For 14 crystals of space group Fmm2, the table gives density and mean nearest-neighbour distance. The values come from PET-OMAD-S calculations run in UPET. The mean atomic mass follows directly from each formula and is not a result of the calculations.

\begin{tabular}{lrrr}
\hline
crystal & mean atomic mass (u) & density (g/cm³) & mean nearest-neighbour distance (Å) \\
\hline
NiCuRu & 74 & 10.27 & 2.4501 \\
Cu5PdAs2P2 & 64 & 6.54 & 2.3070 \\
Rb2Zr2Au2PN3 & 82 & 5.46 & 2.2216 \\
In8AsP7 & 76 & 4.88 & 2.5494 \\
W2MoSi4Ge2 & 80 & 9.60 & 2.6011 \\
Ga2In2As3P & 78 & 5.25 & 2.4598 \\
Al2Ga2Sb3As & 79 & 4.83 & 2.5438 \\
PtIr7 & 193 & 22.57 & 2.6973 \\
Ag2AuSn3 & 128 & 10.05 & 2.8351 \\
NbWMo & 124 & 12.80 & 2.7150 \\
Al3GaSb2As2 & 68 & 4.37 & 2.5259 \\
NbWMo5 & 108 & 11.46 & 2.7064 \\
Sn2Se3S & 84 & 5.86 & 2.5636 \\
Cs2InAgBr3Cl3 & 83 & 4.58 & 2.8326 \\
\hline
\end{tabular}

On the whole, mean atomic mass follows mean nearest-neighbour distance: where the mean nearest-neighbour distance is larger, the mean atomic mass tends to be higher. In8AsP7 and Rb2Zr2Au2PN3 go against this: In8AsP7 has the larger mean nearest-neighbour distance of the two (2.5494 Å against 2.2216 Å), yet its mean atomic mass is lower, 76 u against 82 u.

Another case runs against the tendency. The mean nearest-neighbour distance of Cs2InAgBr3Cl3 (2.8326 Å) is larger than that of PtIr7 (2.6973 Å), whereas the mean atomic mass of Cs2InAgBr3Cl3 (83 u) is lower than the mean atomic mass of PtIr7 (193 u). The mean nearest-neighbour distance is largest for Ag2AuSn3 and smallest for Rb2Zr2Au2PN3, at 2.8351 Å and 2.2216 Å respectively.